The work function and mean nearest-neighbour distance of films with (10-10) faces that contain tellurium

We calculated the work function and mean nearest-neighbour distance of 14 films with (10-10) faces that contain tellurium. The calculations used PBEsol and were run in Quantum ESPRESSO 7.5.

| crystal | crystal structure | film | work function (eV) | mean nearest-neighbour distance (Å) |
|---|---|---|---|---|
| TlMo3Te3(10-10) | P6_3/m | 8.2 Å | 3.692 | 2.8020 |
| HgTe(10-10) | P3_221 | 9.1 Å | 4.476 | 2.7696 |
| CrTe(10-10) | NiAs type | 7.0 Å | 4.521 | 2.7676 |
| CrPtTe2(10-10) | P-3m1 | 10.9 Å | 4.670 | 2.7193 |
| Cr3Te2Se(10-10) | – | 10 Å, Se at the surface | 4.608 | 2.7101 |
| Cr3Te2S(10-10) | – | 10 Å, S at the surface | 4.578 | 2.6701 |
| PdTe2(10-10) | – | 10 Å, Te at the surface | 4.856 | 2.6511 |
| Pd3Te4Se2(10-10) | – | 10 Å, Se at the surface | 5.284 | 2.6034 |
| NiTe(10-10) | NiAs type | 10.3 Å | 4.676 | 2.5765 |
| Pd3Te4S2(10-10) | – | 10 Å, S at the surface | 5.493 | 2.5535 |
| Ni3Te4I2(10-10) | – | 10 Å, I at the surface | 4.827 | 2.5490 |
| NiTe2(10-10) | – | 10 Å, Te at the surface | 4.782 | 2.5156 |
| Ni3Te4Cl2(10-10) | – | 10 Å, Cl at the surface | 5.540 | 2.4614 |
| Ni3P2Te4(10-10) | – | 10 Å, P at the surface | 4.987 | 2.3842 |

At the top of the range in work function is Ni3Te4Cl2(10-10), with 5.540 eV. At the bottom is TlMo3Te3(10-10), with 3.692 eV. In general, a larger mean nearest-neighbour distance goes with a smaller work function. An exception to the trend: Pd3Te4Se2(10-10) has a larger mean nearest-neighbour distance than NiTe2(10-10) (2.6034 Å against 2.5156 Å), but a larger work function (5.284 eV against 4.782 eV). The mean work function is 5.211 eV for the 3 crystals that contain palladium, and 4.669 eV for the others.